## Results for antimony-doped crystals: gap between filled and empty levels and maximum atomic spin moment

In the table, calculated values of the gap between filled and empty levels and maximum atomic spin moment are given for 8 antimony-doped crystals. The calculations were performed with VASP at the AM05 level. The crystal structures had been relaxed beforehand with r2SCAN.

```
crystal     crystal structure                      defect  gap between filled and empty levels (eV)  max. spin moment of an atom (μB)
MoBiF6                    R-3  Sb-doped, cell of 32 atoms                                     1.372                             2.538
MgCN2                    R-3m  Sb-doped, cell of 64 atoms                                     0.474                             0.310
Ca2SiO4                I4/mmm  Sb-doped, cell of 35 atoms                                     0.000                             0.288
Mg2SiO4                 P-3m1  Sb-doped, cell of 42 atoms                                     0.165                             0.219
Cd5HgSe5S                  R3  Sb-doped, cell of 48 atoms                                     0.027                             0.212
Mg2AlAgTe4              I-42m  Sb-doped, cell of 40 atoms                                     0.136                             0.203
NaTi2BiO6                  R3  Sb-doped, cell of 40 atoms                                     0.000                             0.186
CdAg2SiS4              Pmn2_1  Sb-doped, cell of 32 atoms                                     0.000                             0.148
```

A larger maximum atomic spin moment is, in most cases, accompanied by a larger gap between filled and empty levels. Not every pair fits. For Sb-doped Ca2SiO4 the maximum atomic spin moment is 0.288 μB and the gap between filled and empty levels is 0.000 eV. For Sb-doped Mg2AlAgTe4 they are 0.203 μB and 0.136 eV. The gap between filled and empty levels of Sb-doped Ca2SiO4 is smaller, although its maximum atomic spin moment is larger.